We report the change in volume per atom and maximum gap near the Fermi level of 13 point defects in crystals that contain selenium. The values were obtained from r2SCAN+D3(BJ) calculations in the unnamed plane-wave code.

| crystal | crystal structure | defect | change in volume (%) | max. gap near the Fermi level (eV) |
|---|---|---|---|---|
| Sb2TeSe2 | R3m | Si-doped, cell of 35 atoms | -1.24 | 0.450 |
| Ga4Te3Se | P-3m1 | Sb-doped, cell of 48 atoms | -0.90 | 0.451 |
| WMoSe4 | P-6m2 | As-doped, cell of 24 atoms | -0.79 | 0.634 |
| W2Se3S | P3m1 | P-doped, cell of 24 atoms | -0.63 | 0.636 |
| Al3Ga5Se4S4 | P3m1 | P-doped, cell of 48 atoms | -0.31 | 0.673 |
| Hf3Se5S | P3m1 | Br-doped, cell of 36 atoms | -0.21 | 0.516 |
| SnSe2 | CdI2 type | 11.1% Hf | 0.08 | 0.823 |
| Al3Ga5Se8 | P3m1 | 16.7% Cd | 0.39 | 0.564 |
| MgSe | rock salt | Ge-doped, cell of 54 atoms | 0.40 | 0.859 |
| InSe | R3m | Lu-doped, cell of 28 atoms | 1.23 | 0.979 |
| MoSe2 | P6_3/mmc | Zr-doped, cell of 24 atoms | 2.01 | 0.537 |
| Zn2TeSe | P2 | Br-doped, cell of 24 atoms | 2.47 | 1.240 |
| SnSeS | P2/m | I-doped, cell of 24 atoms | 4.10 | 0.914 |

There is a tendency for the maximum gap near the Fermi level to be larger where the change in volume per atom is larger. The tendency does not hold for Zr-doped MoSe2 and P-doped Al3Ga5Se4S4. Although Zr-doped MoSe2 has a larger change in volume per atom, 2.01 % compared with -0.31 %, its maximum gap near the Fermi level of 0.537 eV is smaller than the 0.673 eV of P-doped Al3Ga5Se4S4. The same kind of deviation occurs for Br-doped Hf3Se5S and As-doped WMoSe4. Br-doped Hf3Se5S shows the larger change in volume per atom of the two, -0.21 % compared with -0.79 %. Its maximum gap near the Fermi level is still smaller than that of As-doped WMoSe4, 0.516 eV compared with 0.634 eV.